**Computed change in volume per atom and distance to the site's neighbours for a set of point defects in crystals that contain antimony**

Here the change in volume per atom and distance to the site's neighbours of 14 point defects in crystals that contain antimony are shown. Each value was calculated in MACE, with MACE-MPA-0 as the method.

| crystal | crystal structure | defect | change in volume (%) | mean distance to neighbours (Å) |
|---|---|---|---|---|
| KSbSe2 | P2/c | Te-doped, cell of 32 atoms | 1.169 | 2.830 |
| B3SbAs2 | Imm2 | Te-doped, cell of 30 atoms | 1.858 | 2.268 |
| Mn2BiSb | P-6m2 | 12.5% Pb | 0.032 | 2.859 |
| InSb | zinc blende | Al-doped, cell of 32 atoms | −1.277 | 2.702 |
| In2SbAs | P-4m2 | 25% Ge, +2% biaxial strain in the (001) plane | −0.042 | 2.682 |
| Ga5Sb2As3 | R3m | Sn-doped, cell of 30 atoms | 1.846 | 2.642 |
| Al3In2Sb5 | R3m | 7.14% Si | −0.800 | 2.624 |
| Ga2SbP | P-4m2 | 12.5% Sn | −0.157 | 2.626 |
| AlIn3Sb3As | Pmmm | 8.33% Cd | −0.167 | 3.075 |
| Ga3SbAs2 | Cm | 8.33% Be | −2.441 | 2.364 |
| Ga4In2Sb3P3 | Pmm2 | Cd-doped, cell of 24 atoms | −0.563 | 2.744 |
| AlSb | wurtzite | Pb-doped, cell of 36 atoms | 1.648 | 2.918 |
| K5NaSb2O8 | P2 | 6.25% N | 0.748 | 2.160 |
| Al6SbAs5 | P3m1 | Si-doped, cell of 48 atoms | −0.748 | 2.443 |

A clear link between change in volume per atom and distance to the site's neighbours is not apparent in this set of crystals.